## Minimum direct gaps for a set of crystals of three elements

Listed here are 12 crystals of three elements together with their minimum direct gaps. The calculations used HSE06 as implemented in the unnamed code. The structures used here had earlier been relaxed with r2SCAN. The mean atomic mass is not a calculated result. It follows from the formula.

\begin{tabular}{lrrr}
\hline
crystal & structure & minimum direct gap (eV) & mean atomic mass (u) \\
\hline
Ag2GeTe3 & Cmc2\_1 & 0.71 & 112 \\
ZnCdTe2 & P3m1 & 1.66 & 108 \\
FeAsSe & P2\_1/c & 1.30 & 70 \\
Al7Sb3As4 & R3m & 1.24 & 61 \\
CdZnS2 & Pmn2\_1 & 2.59 & 60 \\
KYS2 & R-3m & 4.10 & 48 \\
ZnGa2O4 & spinel & 4.61 & 38 \\
AlInO3 & R32 & 4.57 & 38 \\
AgPO3 & Fd-3m & 2.70 & 37 \\
Y2Si2O7 & P2\_1/m & 7.18 & 31 \\
YAl4N5 & I4/mmm & 1.82 & 27 \\
Li5NCl2 & R-3m & 3.20 & 15 \\
\hline
\end{tabular}

As a rule, the entries with a larger minimum direct gap are those with a lower mean atomic mass. The trend does not hold for KYS2 and YAl4N5. Although the minimum direct gap of KYS2 is larger (4.10 eV versus 1.82 eV), its mean atomic mass is higher (48 u versus 27 u). The tendency also fails for ZnGa2O4 and Li5NCl2. Although ZnGa2O4 has the larger minimum direct gap of the two (4.61 eV versus 3.20 eV), its mean atomic mass is higher: 38 u against 15 u. The 4 crystals that contain oxygen have a mean minimum direct gap of 4.77 eV, the others one of 2.08 eV.